This table gives the degree of spin polarisation near the Fermi level, volume per atom and density of 11 crystals that contain cobalt. The values are results of calculations with PBEsol in VASP.

| crystal | degree of spin polarisation (%) | volume per atom (Å³) | density (g/cm³) |
|---|---|---|---|
| BaCoPdAs2 (I-4m2) | 8 | 20.512 | 7.33 |
| Co2Cu3AgSn2 (R3m) | 28 | 14.025 | 9.68 |
| Al5CoCuPt2Ir (Pm) | 3 | 13.234 | 10.54 |
| CoNiPt2 (Pmmm) | 48 | 12.873 | 16.38 |
| Co4CuPdPt2 (P2/m) | 69 | 12.488 | 13.23 |
| Co2NiIr (P-6m2) | 26 | 11.677 | 13.11 |
| VAlCo2 (Heusler) | 79 | 11.476 | 7.08 |
| Co6W (I4/mmm) | 55 | 11.141 | 11.44 |
| CoPtB (Fmmm) | 52 | 10.461 | 14.01 |
| Co4Ni (Immm) | 73 | 10.360 | 9.44 |
| ZrCoN2 (R-3m) | 85 | 9.769 | 7.57 |

At the top of the range lies ZrCoN2, with a degree of spin polarisation near the Fermi level of 85 %. At the bottom lies Al5CoCuPt2Ir, with 3 %. The degree of spin polarisation near the Fermi level and the volume per atom tend to move in opposite directions. Where the degree of spin polarisation near the Fermi level is higher, the volume per atom is mostly smaller. Compare CoNiPt2 and Co2NiIr. The degree of spin polarisation near the Fermi level of CoNiPt2 is higher, at 48 % against 26 %. Yet its volume per atom is larger: 12.873 Å³ against 11.677 Å³. Co4CuPdPt2 and CoPtB also run against the tendency. With 69 %, the degree of spin polarisation near the Fermi level of Co4CuPdPt2 is higher than the 52 % of CoPtB. The volume per atom of Co4CuPdPt2, at 12.488 Å³, is larger than that of CoPtB, at 10.461 Å³.